# Computed minimum direct gap and ionisation energy for a set of films that contain zinc

Using the unnamed code with HSE06, I calculated the minimum direct gap and ionisation energy of 12 films that contain zinc, and these are the values.

| crystal | crystal structure | film | minimum direct gap (eV) | ionisation energy (eV) |
|---|---|---|---|---|
| TiZnO3(10-11) | R-3 | 16.7 Å | 4.686 | 7.7 |
| Mg2ZnSe2S(100) | Cmc2_1 | 6.2 Å | 3.521 | 6.4 |
| ZnGeO3(100) | Pnma | 10.1 Å | 3.417 | 7.6 |
| Zn2Cd3Te3S2(11-20) | R3m | 4.3 Å | 3.059 | 6.2 |
| Zn4BeTe2Se3(100) | Imm2 | 4.0 Å | 2.975 | 5.9 |
| ZnBeTe2(110) | I-42d | 10.3 Å | 2.898 | 5.7 |
| Zn2Cd2SeS3(11-20) | R3m | 8.0 Å | 2.797 | 6.5 |
| ZnCd4Te4Se(100) | I-4m2 | 4.5 Å | 2.574 | 5.9 |
| ZnInAsTe(11-20) | R3m | 4.3 Å | 2.535 | 5.7 |
| ZnHgSe2(100) | Pna2_1 | 7.2 Å | 1.901 | 6.1 |
| Sr2ZnAsP(110) | Cmc2_1 | 8.2 Å | 1.637 | 3.3 |
| Sr2ZnBiP(010) | P2_1/m | 8.9 Å | 1.317 | 4.3 |

At the top of the range in minimum direct gap is TiZnO3(10-11) with 4.686 eV, at the bottom Sr2ZnBiP(010) with 1.317 eV. Broadly, the minimum direct gap rises with the ionisation energy across the table, though not in every case. Compared with ZnBeTe2(110), ZnHgSe2(100) has a higher ionisation energy (6.1 eV against 5.7 eV) and still a minimum direct gap that is smaller (1.901 eV against 2.898 eV). Zn2Cd2SeS3(11-20) and Zn2Cd3Te3S2(11-20) are a further exception: Zn2Cd2SeS3(11-20) has the higher ionisation energy (6.5 eV against 6.2 eV), yet its minimum direct gap is smaller than that of Zn2Cd3Te3S2(11-20) (2.797 eV against 3.059 eV).